# Calculated maximum shift of a host atom and gap between filled and empty levels for point defects in crystals that contain oxygen

Here we report the maximum shift of a host atom and gap between filled and empty levels for 10 point defects in crystals that contain oxygen, all calculated with PBE using VASP.

| crystal | crystal structure | defect | max. shift of a host atom (Å) | gap between filled and empty levels (eV) |
|---|---|---|---|---|
| Li6ZnO4 | P4_2/nmc | Zn-on-Li antisite (site 2 of 2), cell of 44 atoms | 0.2 | 0.000 |
| LiGeBO4 | I-4 | Li-on-Ge antisite, cell of 35 atoms | 0.2 | 0.071 |
| ZrO2 | P2_1/c | H interstitial, cell of 25 atoms | 0.3 | 0.000 |
| AlGaO3 | Cm | O vacancy (site 3 of 6), cell of 29 atoms | 0.3 | 3.116 |
| Sr2HfTiO6 | I4/m | Sr-on-Ti antisite, cell of 40 atoms | 0.7 | 0.000 |
| ZrHf2TiO8 | I-42m | O vacancy (3-fold site), cell of 23 atoms | 0.2 | 0.615 |
| GeSn3O8 | P2/m | Li interstitial, cell of 25 atoms | 0.3 | 0.000 |
| TiSiN2O | Cc | O vacancy, cell of 29 atoms | 0.3 | 1.642 |
| MgO | rock salt | Li interstitial, cell of 55 atoms | 0.2 | 0.000 |
| LaNbSi2O8 | I-4m2 | Nb-on-Si antisite (site 1 of 2), cell of 36 atoms | 0.2 | 0.037 |

The maximum shift of a host atom varies without any clear dependence on the gap between filled and empty levels.